# Table of Fermi velocity, formation energy and density of states near the Fermi level for crystals of space group P4/mmm that contain iridium

The following 12 crystals of space group P4/mmm that contain iridium were calculated with PBE. The program was SIESTA 5.4.2. The table shows their Fermi velocity, formation energy and density of states near the Fermi level.

```
crystal,mean Fermi velocity (×10⁵ m/s),formation energy (eV/atom),DOS within 0.2 eV of the Fermi level (states/eV per atom)
CuIr,3.4,0.2783,1.56
NiIr,3.8,0.0454,1.30
IrRu,6.7,-0.0237,0.95
NbCu2Ir,3.4,-0.0362,0.98
AlCu2Ir,4.3,-0.1013,0.55
InPt2Ir,4.4,-0.1104,0.80
NbIrRu2,4.6,-0.3461,0.96
TaCo2Ir,3.0,-0.3769,0.84
TaRh2Ir,5.5,-0.6414,0.48
Hf2NiIr,3.6,-0.6597,0.94
Al2CoIr,4.4,-0.7972,0.29
Al2RhIr,4.5,-1.0264,0.32
```

The density of states near the Fermi level and the formation energy tend to rise together. Where the density of states near the Fermi level is higher, the formation energy is mostly higher too. Compare Hf2NiIr and AlCu2Ir. The density of states near the Fermi level of Hf2NiIr is higher, at 0.94 states/eV per atom against 0.55 states/eV per atom. Yet its formation energy is lower: -0.6597 eV/atom against -0.1013 eV/atom. On average, the density of states near the Fermi level is 0.39 states/eV per atom for the 3 crystals that contain aluminium, and 0.98 states/eV per atom for the rest. The density of states near the Fermi level spans a range from 0.29 states/eV per atom for Al2CoIr to 1.56 states/eV per atom for CuIr. The crystals IrRu and Hf2NiIr have almost equal density of states near the Fermi level (0.95 states/eV per atom and 0.94 states/eV per atom). Yet their formation energy is clearly different (-0.0237 eV/atom and -0.6597 eV/atom).